For 9 crystals of space group P2_1 that contain germanium, we calculated the volume per atom and lattice parameter b with PET-MAD-S 1.6 in UPET 0.3.1, and the results are gathered in the table below. The mean atomic mass is not a calculated result. It follows directly from the chemical formula.

```
crystal	mean atomic mass (u)	volume per atom (Å³)	b (Å)
Pd2SiGe	78.4	15.2	4.7318
GeCN2O	25.7	9.5	4.4165
CoIrSiGe	88.0	12.9	4.5718
Co2SiGe	54.6	11.2	4.4687
Ir2SiGe	121.3	14.0	4.8060
Ru2SiGe	75.7	13.8	4.7897
CoNiSiGe	54.6	11.5	4.4908
Ge5Sn	80.3	22.5	6.1462
NiRuGe2	76.3	13.4	4.7463
```

For the lattice parameter b, the two extremes are Ge5Sn, at 6.1462 Å, and GeCN2O, at 4.4165 Å. There is a general tendency for the volume per atom to be larger in crystals whose lattice parameter b is larger. Compare Ru2SiGe with Pd2SiGe. Although the lattice parameter b of Ru2SiGe (4.7897 Å) is larger than that of Pd2SiGe (4.7318 Å), the volume per atom of Ru2SiGe (13.8 Å³) is smaller than that of Pd2SiGe (15.2 Å³).